## Calculated values: lattice parameter a and formation energy of crystals of space group Pmmm that contain arsenic

Each of the 6 crystals of space group Pmmm that contain arsenic below is given with its lattice parameter a and formation energy. These were calculated with PBEsol in GPAW 26.7.0.

```json
[
  {"crystal": "GaCdPd10As2", "a (Å)": 3.9552, "formation energy (eV/atom)": -0.446},
  {"crystal": "LiLaVAs2", "a (Å)": 4.0483, "formation energy (eV/atom)": -0.692},
  {"crystal": "Sc2ZrAs2S2", "a (Å)": 5.1653, "formation energy (eV/atom)": -1.386},
  {"crystal": "Sc2ZrAs2SeS", "a (Å)": 5.2519, "formation energy (eV/atom)": -1.328},
  {"crystal": "Sc2ZrAs2Se2", "a (Å)": 5.3309, "formation energy (eV/atom)": -1.284},
  {"crystal": "Ca6As2Br3Cl3", "a (Å)": 5.7224, "formation energy (eV/atom)": -1.969}
]
```

GaCdPd10As2 has the highest formation energy in the table, −0.446 eV/atom. Ca6As2Br3Cl3 has the lowest formation energy, −1.969 eV/atom. Where the lattice parameter a is larger, the formation energy is mostly lower. An exception is Sc2ZrAs2Se2. It has a larger lattice parameter a than Sc2ZrAs2S2 (5.3309 Å and 5.1653 Å), yet a higher formation energy (−1.284 eV/atom and −1.386 eV/atom).